**The maximum gap near the Fermi level, distance to the site's neighbours and change in volume per atom of point defects in crystals that contain oxygen**

We calculated the maximum gap near the Fermi level, distance to the site's neighbours and change in volume per atom of 15 point defects in crystals that contain oxygen. The calculations used PBEsol and were run in Quantum ESPRESSO.

| crystal | crystal structure | defect | max. gap near the Fermi level (eV) | mean distance to neighbours (Å) | change in volume (%) |
|---|---|---|---|---|---|
| ZnSiO3 | R32 | Ga-doped, cell of 40 atoms | 3.11 | 1.989 | 1.56 |
| MnCuO2 | P-1 | Li-doped, cell of 32 atoms | 0.46 | 1.822 | 0.12 |
| YAlO3 | R32 | 8.33% N | 2.84 | 2.095 | 1.07 |
| Ba2ZrHfO6 | Fm-3m | Sr-doped, cell of 40 atoms | 3.36 | 2.914 | -0.50 |
| RbNaH2O2 | Pm | N-doped, cell of 36 atoms | 0.91 | 1.048 | 0.26 |
| GeO2 | I4_1/amd | N-doped, cell of 30 atoms | 1.10 | 1.925 | 0.65 |
| LiNbO3 | R3c | 12.5% Ru | 1.56 | 2.078 | -0.45 |
| MgO | rock salt | 12.5% F | 3.60 | 2.216 | 6.50 |
| MnMoO4 | P2/c | W-doped, cell of 24 atoms | 0.50 | 1.946 | 0.76 |
| HfSnO4 | Cmmm | In-doped, −0.8% biaxial strain in the (010) plane, cell of 24 atoms | 2.66 | 2.130 | 0.52 |
| ZrHf3O8 | I-42m | Cu-doped, cell of 24 atoms | 3.59 | 1.958 | -0.43 |
| Nb2O5 | Pbam | H-doped, cell of 28 atoms | 2.46 | 2.002 | -0.35 |
| La2O3 | P-3m1 | 11.1% F, −1% biaxial strain in the (0001) plane | 3.11 | 2.813 | 0.22 |
| Mg2SiO4 | P-3m1 | 12.5% Na | 4.55 | 2.240 | 2.04 |
| ZrTiO4 | I-4m2 | Nb-doped, −1% biaxial strain in the (001) plane, cell of 30 atoms | 2.75 | 1.988 | 1.05 |

As a tendency, the distance to the site's neighbours is larger in crystals whose maximum gap near the Fermi level is larger. Compare Cu-doped ZrHf3O8 with In-doped HfSnO4. The maximum gap near the Fermi level is 3.59 eV for Cu-doped ZrHf3O8 and 2.66 eV for In-doped HfSnO4. The distance to the site's neighbours is 1.958 Å for Cu-doped ZrHf3O8 and 2.130 Å for In-doped HfSnO4, so it is smaller for the crystal with the larger maximum gap near the Fermi level. Likewise, Nb-doped ZrTiO4 and LiNbO3 with 12.5% Ru run against the tendency. For Nb-doped ZrTiO4, the maximum gap near the Fermi level is 2.75 eV and the distance to the site's neighbours is 1.988 Å. For LiNbO3 with 12.5% Ru, the values are 1.56 eV and 2.078 Å. So Nb-doped ZrTiO4 has the larger maximum gap near the Fermi level but the smaller distance to the site's neighbours. Sr-doped Ba2ZrHfO6 has the largest distance to the site's neighbours in the table, 2.914 Å. N-doped RbNaH2O2 has the smallest, 1.048 Å.